# Exercise on films with (010) faces: mean nearest-neighbour distance, work function, density of states near the Fermi level and surface energy

The table below lists the mean nearest-neighbour distance, work function, density of states near the Fermi level and surface energy of 13 films with (010) faces, all calculated with PBE in VASP 6.6.1.

<table>
<tr><th>crystal</th><th>crystal structure</th><th>film</th><th>mean nearest-neighbour distance (Å)</th><th>work function (eV)</th><th>DOS within 0.2 eV of the Fermi level (states/eV per atom)</th><th>surface energy (J/m²)</th></tr>
<tr><td>CoNiSi2(010)</td><td>Pmn2_1</td><td>15.6 Å</td><td>2.275</td><td>4.90</td><td>0.581</td><td>2.6</td></tr>
<tr><td>NiSi(010)</td><td>Pnma</td><td>8.4 Å</td><td>2.267</td><td>4.81</td><td>0.408</td><td>1.8</td></tr>
<tr><td>W2Mo(010)</td><td>Fmmm</td><td>6.8 Å</td><td>2.693</td><td>4.80</td><td>0.908</td><td>3.2</td></tr>
<tr><td>NbW(010)</td><td>Cmme</td><td>9.2 Å</td><td>2.745</td><td>4.60</td><td>0.931</td><td>2.7</td></tr>
<tr><td>TaPO(010)</td><td>P2_1/c</td><td>8.5 Å</td><td>2.077</td><td>4.50</td><td>0.312</td><td>1.1</td></tr>
<tr><td>Al2CoCu(010)</td><td>Pmc2_1</td><td>5.1 Å</td><td>2.434</td><td>4.48</td><td>0.756</td><td>1.6</td></tr>
<tr><td>VW3Si8(010)</td><td>Immm</td><td>11.8 Å</td><td>2.552</td><td>4.43</td><td>0.571</td><td>2.4</td></tr>
<tr><td>TiAl2(010)</td><td>Cmmm</td><td>6.1 Å</td><td>2.741</td><td>4.25</td><td>0.445</td><td>1.6</td></tr>
<tr><td>Hg(010)</td><td>bcc</td><td>11.3 Å</td><td>3.365</td><td>4.10</td><td>0.164</td><td>0.1</td></tr>
<tr><td>HfTiSi2(010)</td><td>P2_1/m</td><td>5.6 Å</td><td>2.497</td><td>3.94</td><td>0.516</td><td>1.8</td></tr>
<tr><td>HfTiN(010)</td><td>Cmmm</td><td>7.5 Å</td><td>2.128</td><td>3.57</td><td>0.958</td><td>2.6</td></tr>
<tr><td>Sr2CuO3(010)</td><td>Immm</td><td>4.0 Å</td><td>2.091</td><td>3.48</td><td>0.711</td><td>0.9</td></tr>
<tr><td>LaNiC2(010)</td><td>Amm2</td><td>9.1 Å</td><td>1.834</td><td>3.38</td><td>0.478</td><td>1.5</td></tr>
</table>

In most cases, the crystal with the higher density of states near the Fermi level also has the higher surface energy. Sr2CuO3(010) and NiSi(010) go against this. The density of states near the Fermi level is higher for Sr2CuO3(010) (0.711 states/eV per atom) than for NiSi(010) (0.408 states/eV per atom), whereas the surface energy of Sr2CuO3(010), 0.9 J/m², is lower than that of NiSi(010), 1.8 J/m². One more exception: the density of states near the Fermi level is higher for Al2CoCu(010) (0.756 states/eV per atom) than for VW3Si8(010) (0.571 states/eV per atom), but the surface energy of Al2CoCu(010), 1.6 J/m², is lower than the 2.4 J/m² found for VW3Si8(010). If we take only the 3 crystals that contain tungsten, we find a mean density of states near the Fermi level of 0.803 states/eV per atom, compared with 0.533 states/eV per atom for all others.